# Debye temperature, mean nearest-neighbour distance and formation energy across crystals that contain hafnium

Calculated values of Debye temperature, mean nearest-neighbour distance and formation energy for 12 crystals that contain hafnium follow. All runs used SevenNet-l3i5+D3(BJ) in SevenNet.

```
crystal,structure,elastic Debye temperature (K),mean nearest-neighbour distance (Å),formation energy (eV/atom)
BaNaHfNbO6,F-43m,537,2.1970,-2.95
MgHfTiO5,C2/m,485,1.9470,-3.18
ZrHfGe2O8,I-4,530,1.8462,-2.64
Hf2SiSnO8,P-1,544,1.9127,-2.82
ZrHfSiGeO8,Pm,617,1.9114,-2.74
HfCd4SiO8,P2/m,370,2.0457,-1.91
HfSiC2,P3m1,340,1.9461,-0.05
Sr2HfTiO6,P4mm,517,2.0977,-3.34
HfTiSe4,Pc,241,2.5681,-1.08
HfSiC2,R3m,372,1.9731,-0.07
RbHf2AlS6,P4/mmm,306,2.5000,-1.34
HfIn2SiO7,Cm,358,1.8393,-2.43
```

Where the formation energy is higher, the Debye temperature is mostly lower. Compare ZrHfSiGeO8 and Sr2HfTiO6: the formation energy is -2.74 eV/atom against -3.34 eV/atom, the Debye temperature 617 K against 517 K, so ZrHfSiGeO8 combines a higher formation energy with a Debye temperature that is higher. ZrHfSiGeO8 has the highest Debye temperature in the table (617 K), and HfTiSe4 has the lowest (241 K). The 8 crystals that contain oxygen have a mean Debye temperature of 495 K, the others one of 315 K.